# Mean nearest-neighbour distance, Young's modulus, density and maximum zone-centre phonon frequency without LO shift for a set of crystals of space group P2/m

The table below lists the mean nearest-neighbour distance, Young's modulus, density and maximum zone-centre phonon frequency without LO shift of 6 crystals of space group P2/m, all calculated with PET-MAD-S 1.6+D3(BJ) in UPET.

| crystal | mean nearest-neighbour distance (Å) | Young's modulus (GPa) | density (g/cm³) | max. phonon at Γ, no LO shift (cm⁻¹) |
|---|---|---|---|---|
| TiPtS4 | 2.402 | 60.7 | 5.396 | 360 |
| HfPtS4 | 2.440 | 61.0 | 6.764 | 339 |
| ZrPtS4 | 2.444 | 60.5 | 5.525 | 338 |
| Na3Li3I2Cl4 | 2.701 | 40.2 | 3.043 | 299 |
| ZrPtSn2Se8 | 2.606 | 44.0 | 6.356 | 238 |
| SnPb3I8 | 3.216 | 17.5 | 5.755 | 126 |

The Young's modulus ranges from 17.5 GPa for SnPb3I8 to 61.0 GPa for HfPtS4. The Young's modulus and the mean nearest-neighbour distance broadly move in opposite directions: where the Young's modulus is higher, the mean nearest-neighbour distance is usually smaller. Not every pair follows this pattern. Although HfPtS4 has a higher Young's modulus than TiPtS4, 61.0 GPa versus 60.7 GPa, its mean nearest-neighbour distance of 2.440 Å is larger than that of TiPtS4, which is 2.402 Å. In the sequence TiPtS4 60.7 GPa, ZrPtS4 60.5 GPa, HfPtS4 61.0 GPa, where only one element changes down a group, the Young's modulus rises at some steps and falls at others.